This table summarises the minimum optical phonon frequency, density, maximum zone-centre phonon frequency without LO shift and formation energy of 9 crystals that contain aluminium. The values are not measured but were calculated with SevenNet-0+D3(BJ) in SevenNet.

```
crystal	min. optical phonon at Γ (cm⁻¹)	density (g/cm³)	max. phonon at Γ, no LO shift (cm⁻¹)	formation energy (eV/atom)
SrHfAl2O6 (Imm2)	-187	6.71	782.83	-3.21
LaScAl2O6 (P2_1/c)	-60	4.54	844.14	-3.21
ScAlIn2O6 (C2/m)	28	5.89	676.69	-2.43
SrLi3AlTe4 (P-43m)	29	3.94	368.74	-0.75
ScAl6InN8 (R-3m)	79	4.95	778.12	-1.22
AlGaSbP (I2_12_12_1)	82	4.32	401.47	-0.25
Sc3Al2N5 (C2/m)	83	4.23	708.84	-1.75
Sc4AlN5 (R-3m)	117	4.36	749.97	-1.95
YAlO3 (P3m1)	142	4.66	725.39	-3.10
```

The mean formation energy is -2.99 eV/atom among the 4 crystals that contain oxygen and -1.18 eV/atom among those that do not. In general, the maximum zone-centre phonon frequency without LO shift decreases as the formation energy increases, although the correspondence is not strict. ScAl6InN8 departs from this trend. Its formation energy is higher than that of ScAlIn2O6 (-1.22 eV/atom against -2.43 eV/atom), yet its maximum zone-centre phonon frequency without LO shift is higher (778.12 cm⁻¹ against 676.69 cm⁻¹).

By the usual convention, imaginary phonon frequencies appear in the table as negative numbers. Any such entry signals that the structure is unstable in this arrangement. A calculation of this type says nothing about whether a given crystal can be made, and some of those listed here exist only on paper.